The following table contains the mean nearest-neighbour distances of 17 crystals of space group P3m1 that contain nitrogen. These values were obtained by calculation with r2SCAN, run in the unnamed code. The column of mean atomic mass followed from the formula alone and was not part of the calculated results. These calculations did not show whether all of the crystals could actually be made, and some of them existed only on paper.

| crystal | mean nearest-neighbour distance (Å) | mean atomic mass (u) |
|---|---|---|
| Ga2AsN | 2.092 | 57.09 |
| AlGa3As3N | 2.263 | 59.37 |
| AlSbAsN | 2.175 | 59.42 |
| ZrNbCN | 2.245 | 52.54 |
| In3SbAsN | 2.455 | 92.52 |
| In6AsPN4 | 2.248 | 70.90 |
| TaMoCN | 2.191 | 75.73 |
| Ga2SbN | 2.265 | 68.80 |
| MgTiN2 | 2.021 | 25.05 |
| ScGa2BN4 | 1.817 | 31.41 |
| HfTi3Nb2N6 | 2.160 | 49.33 |
| Y3Ga2InN6 | 2.090 | 50.42 |
| ScGa2N3 | 1.970 | 37.74 |
| ScAlIn4As2N4 | 2.224 | 61.42 |
| ZrHf2WN4 | 2.203 | 86.01 |
| NbMoN | 2.131 | 67.62 |
| NbMo3C2N2 | 2.169 | 54.10 |

Crystals with a larger mean nearest-neighbour distance tended to have a higher mean atomic mass as well. Compared with NbMoN, ZrNbCN had a larger mean nearest-neighbour distance, 2.245 Å against 2.131 Å, and yet a lower mean atomic mass, 52.54 u against 67.62 u, contrary to the tendency. AlGa3As3N and TaMoCN formed another exception. Even though AlGa3As3N showed a larger mean nearest-neighbour distance than TaMoCN (2.263 Å and 2.191 Å), the mean atomic mass calculated for AlGa3As3N, 59.37 u, was lower than the 75.73 u calculated for TaMoCN. No crystal in the table exceeded In3SbAsN in mean nearest-neighbour distance (2.455 Å), and none fell below ScGa2BN4 (1.817 Å).